## Results for point defects in crystals that contain selenium, gap between filled and empty levels and maximum atomic spin moment

Here are calculated values for 8 point defects in crystals that contain selenium, covering gap between filled and empty levels and maximum atomic spin moment, obtained with HSE06+D3(BJ) using VASP 6.6.1. The crystal structures were relaxed beforehand with r2SCAN+D3(BJ).

```
crystal   crystal structure                      defect  gap between filled and empty levels (eV)  max. spin moment of an atom (μB)
AlSe                 P6_3mc  As-doped, cell of 48 atoms                                     0.409                              0.24
MoSe2              P6_3/mmc  Ga-doped, cell of 24 atoms                                     0.021                              0.20
Mo2TeSe3              P-6m2  Cl-doped, cell of 36 atoms                                     0.000                              0.18
GaSe                  P-6m2  Nb-doped, cell of 32 atoms                                     1.413                              1.39
InBi3Se6                 Cm  Si-doped, cell of 30 atoms                                     0.594                              0.22
Ga3Se2S                P3m1   P-doped, cell of 36 atoms                                     0.000                              0.23
InSe               P6_3/mmc  Ta-doped, cell of 32 atoms                                     0.603                              1.21
HgSe                 P3_221  Bi-doped, cell of 24 atoms                                     0.480                              0.32
```

The maximum atomic spin moment is largest for Nb-doped GaSe, at 1.39 μB, and smallest for Cl-doped Mo2TeSe3, at 0.18 μB. As a rough rule in this table, the maximum atomic spin moment is larger for crystals whose gap between filled and empty levels is larger, although not every pair follows it. One pair that goes against the trend is Si-doped InBi3Se6 and As-doped AlSe. The gap between filled and empty levels is 0.594 eV for Si-doped InBi3Se6 and 0.409 eV for As-doped AlSe, while the maximum atomic spin moment is 0.22 μB and 0.24 μB, so the maximum atomic spin moment of Si-doped InBi3Se6 is smaller despite its larger gap between filled and empty levels. Si-doped InBi3Se6 and Ta-doped InSe are close in gap between filled and empty levels (0.594 eV compared with 0.603 eV) while their maximum atomic spin moment values, 0.22 μB and 1.21 μB, are well apart.